For 8 sheets that contain tellurium, the table gives the mean nearest-neighbour distance and energy above the bulk as calculated with MACE-MPA-0+D3(BJ) in MACE 0.3.16.

| crystal | form | mean nearest-neighbour distance (Å) | energy above the bulk (J/m²) |
|---|---|---|---|
| Bi2Sb4Te9 | single layer | 3.032 | 0.501 |
| Sb2Te2S | 2 layers | 2.904 | 0.526 |
| Sb2TeSe2 | single layer | 2.903 | 0.435 |
| Bi2Sb2Te5S | single layer | 2.928 | 0.422 |
| Ga4TeSe3 | single layer | 2.486 | 0.316 |
| GaSbTeSe2 | 2 layers | 2.741 | 0.457 |
| PtSiTeSe2S | single layer | 2.427 | 0.477 |
| Bi3SbTe4Se2 | single layer | 2.988 | 0.451 |

In this table, the energy above the bulk and the mean nearest-neighbour distance show no clear connection. In the table, the largest mean nearest-neighbour distance belongs to Bi2Sb4Te9 (3.032 Å) and the smallest mean nearest-neighbour distance to PtSiTeSe2S (2.427 Å).